### Table of substitution energy, gap between filled and empty levels and maximum atomic spin moment for point defects in crystals that contain hafnium

The following table covers 6 point defects in crystals that contain hafnium. The substitution energy, gap between filled and empty levels and maximum atomic spin moment given there were calculated in VASP with PBE.

```
crystal    crystal structure                      defect  substitution energy (eV)  gap between filled and empty levels (eV)  max. spin moment of an atom (μB)
ZrHfO4                  Pban  Bi-doped, cell of 24 atoms                     8.008                                     0.161                               0.2
Zr2HfTiO8              I-42m   V-doped, cell of 48 atoms                     2.372                                     0.149                               0.9
ZrHfTi2O8               Pmm2   V-doped, cell of 24 atoms                     2.459                                     0.055                               0.9
Hf2SiGeO8                I-4  In-doped, cell of 24 atoms                     8.065                                     0.000                               0.1
Hf3GeO8                P-43m   Y-doped, cell of 24 atoms                     2.109                                     0.000                               0.1
Li2HfWO6                  R3  Sc-doped, cell of 40 atoms                     2.937                                     0.000                               0.1
```

Taking separately the 3 crystals that contain zirconium, I find a mean gap between filled and empty levels of 0.122 eV, compared with 0.000 eV for the other crystals. There is a general tendency for the gap between filled and empty levels to be larger where the maximum atomic spin moment is larger. This does not hold for V-doped ZrHfTi2O8 and Bi-doped ZrHfO4. The maximum atomic spin moment of V-doped ZrHfTi2O8 is larger, at 0.9 μB against 0.2 μB, but its gap between filled and empty levels is smaller, at 0.055 eV against 0.161 eV.